The table below gives the maximum zone-centre phonon frequency without LO shift and density of states near the Fermi level of 10 crystals that contain silver, as calculated with PBEsol in Quantum ESPRESSO. The column with the mean atomic mass is given by the formula alone and is not a calculated result.

```
crystal                max. phonon at Γ, no LO shift (cm⁻¹)  mean atomic mass (u)  DOS within 0.2 eV of the Fermi level (states/eV per atom)
Cs2AlAgH6 (Fm-3m)                                    1164.1                    41                                                        0.0
LiAg2Si (Heusler)                                     357.4                    63                                                        0.2
ScAg2 (I4/mmm)                                        218.8                    87                                                        0.4
InNi2Ag (Heusler)                                     218.5                    85                                                        0.6
AgF (rock salt)                                       192.2                    63                                                        0.6
GaAg3 (Cu3Au type)                                    172.4                    98                                                        0.3
AgSe (zinc blende)                                    167.0                    93                                                        0.9
InAgSe2 (R-3m)                                        164.1                    95                                                        0.3
CdAgSb (half-Heusler)                                 134.3                   114                                                        0.3
LaAg (CsCl type)                                      103.4                   123                                                        1.1
```

The mean atomic mass and the maximum zone-centre phonon frequency without LO shift broadly run in opposite directions: the crystals with a higher mean atomic mass mostly have a lower maximum zone-centre phonon frequency without LO shift. Against this tendency, ScAg2 has a higher mean atomic mass than AgF (87 u against 63 u) and still a higher maximum zone-centre phonon frequency without LO shift (218.8 cm⁻¹ against 192.2 cm⁻¹). The maximum zone-centre phonon frequency without LO shift ranges from 103.4 cm⁻¹ for LaAg to 1164.1 cm⁻¹ for Cs2AlAgH6.